Poisson's ratio, elastic constant C11, bulk modulus and mean nearest-neighbour distance, calculated for crystals that contain silver

The table gives Poisson's ratio, elastic constant C11, bulk modulus and mean nearest-neighbour distance for 14 crystals that contain silver, calculated with PET-OMat-S in UPET.

| crystal | Poisson's ratio | C11 (GPa) | bulk modulus (GPa) | mean nearest-neighbour distance (Å) |
|---|---|---|---|---|
| ThAg2 (P6/mmm) | 0.3366 | 138 | 81.49 | 2.98 |
| Mg3Ag2Te4 (P-43m) | 0.4084 | 45 | 37.92 | 2.84 |
| NiAg3 (Cu3Au type) | 0.3673 | 128 | 108.06 | 2.83 |
| TiAlAg2 (P4/mmm) | 0.3656 | 127 | 102.26 | 2.81 |
| TiAgPt2 (P4/mmm) | 0.3714 | 209 | 174.20 | 2.81 |
| Cu3Ag (Cu3Au type) | 0.3597 | 151 | 123.47 | 2.66 |
| TaCo2Ag (P4/mmm) | 0.3023 | 293 | 203.08 | 2.63 |
| TaCo2Ag (Heusler) | 0.3712 | 222 | 194.23 | 2.61 |
| Cu2Ag (cubic Laves) | 0.3449 | 153 | 113.67 | 2.60 |
| Cu2AgSb (P-6m2) | 0.4426 | 97 | 86.44 | 2.59 |
| NiCu2Ag (R-3m) | 0.3450 | 221 | 136.35 | 2.54 |
| Zr2AgC (P6_3/mmc) | 0.3206 | 197 | 109.85 | 2.49 |
| Co2Ni2Ag (R-3m) | 0.3226 | 292 | 162.87 | 2.47 |
| LiAgOs2O6 (R32) | 0.3229 | 289 | 176.71 | 2.00 |

As a rule, though not in every case, the crystals with a higher bulk modulus also have a higher elastic constant C11. The tendency fails for TiAlAg2 and ThAg2: bulk modulus 102.26 GPa against 81.49 GPa, elastic constant C11 127 GPa against 138 GPa. The crystal with the higher bulk modulus, TiAlAg2, has the lower elastic constant C11. For the 3 crystals that contain cobalt, the elastic constant C11 averages 269 GPa. The remaining crystals average 160 GPa.